## Results for films that contain calcium: mean nearest-neighbour distance and surface energy

The following table summarises mean nearest-neighbour distance and surface energy for 13 films that contain calcium. The values were computed in UPET at the PET-MAD-S 1.6 level.

```
crystal          crystal structure    film  mean nearest-neighbour distance (Å)  surface energy (J/m²)
Ca2In(010)                    Pnma   5.3 Å                               3.2752                   0.61
CaI2(001)                     Pnnm  13.7 Å                               3.0562                   0.30
CaLiMg2(110)                P4/mmm   7.7 Å                               3.0454                   0.58
CaAg(010)                     Cmcm  11.4 Å                               2.9899                   0.55
SrCaCd4Sb4(010)               C2/m   4.7 Å                               2.8997                   0.52
CaGe2(11-20)                P6_3mc   8.0 Å                               2.6512                   0.93
CaAlSi(11-20)                P-6m2   4.2 Å                               2.6432                   1.09
BaCaSi4(110)                C222_1   6.5 Å                               2.6200                   0.62
CaMgS2(11-20)                 R-3m   5.7 Å                               2.5849                   1.06
CaZn2As2(11-20)              P-3m1   4.2 Å                               2.5202                   0.70
CaF2(001)                     Pnma   7.0 Å                               2.2427                   0.62
CaSb2O6(11-20)               P-31m   5.3 Å                               1.9565                   1.41
CaPdBN(100)                 P4/nmm   5.6 Å                               1.8241                   1.36
```

The mean nearest-neighbour distance and the surface energy tend to move in opposite directions, a larger mean nearest-neighbour distance usually being accompanied by a lower surface energy. An exception is seen for CaAlSi(11-20) and CaF2(001): CaAlSi(11-20) has the larger mean nearest-neighbour distance of the two (2.6432 Å against 2.2427 Å), yet its surface energy is higher (1.09 J/m² against 0.62 J/m²).

Another exception is given by Ca2In(010) and SrCaCd4Sb4(010). Although Ca2In(010) has a larger mean nearest-neighbour distance than SrCaCd4Sb4(010), 3.2752 Å versus 2.8997 Å, a surface energy of 0.61 J/m² is computed for it, which is higher than the 0.52 J/m² of SrCaCd4Sb4(010). Although the mean nearest-neighbour distance is almost equal for CaAlSi(11-20) and BaCaSi4(110) (2.6432 Å against 2.6200 Å), the surface energy differs clearly, at 1.09 J/m² and 0.62 J/m². For CaSb2O6(11-20), a surface energy of 1.41 J/m² is obtained, the highest in the table. The lowest, 0.30 J/m², is obtained for CaI2(001).